This table holds calculated values of change in volume per atom and distance to the site's neighbours for 9 point defects in crystals that contain antimony. The calculations used PBEsol and were run in VASP.

```
crystal      crystal structure                                                             defect  change in volume (%)  mean distance to neighbours (Å)
GeSb2Te4                  R-3m                                         As-doped, cell of 28 atoms                 -1.33                             2.96
Cu2Sb                   P4/nmm                                         Zn-doped, cell of 24 atoms                  1.29                             2.72
In2SbN                   P-4m2                                         As-doped, cell of 32 atoms                  3.60                             2.70
In2SbAs                  P-4m2                                                           12.5% Zn                 -3.45                             2.56
TiCoSb                     R3m  Sn-doped, −2% biaxial strain in the (111) plane, cell of 24 atoms                  0.52                             2.53
Al2Ga3SbAs4                R3m                                         Ge-doped, cell of 30 atoms                  0.77                             2.52
AlGa3Sb2As2               Pmm2                                                             25% Ge                  0.13                             2.46
B2SbAs                     R3m                                         Si-doped, cell of 32 atoms                  2.69                             2.39
TiNbSbO6                   P-1                                                            4.17% N                  0.79                             2.06
```

Of all entries, As-doped GeSb2Te4 has the largest distance to the site's neighbours, 2.96 Å, and TiNbSbO6 with 4.17% N the smallest, 2.06 Å. Knowing the change in volume per atom of a crystal here says little about its distance to the site's neighbours.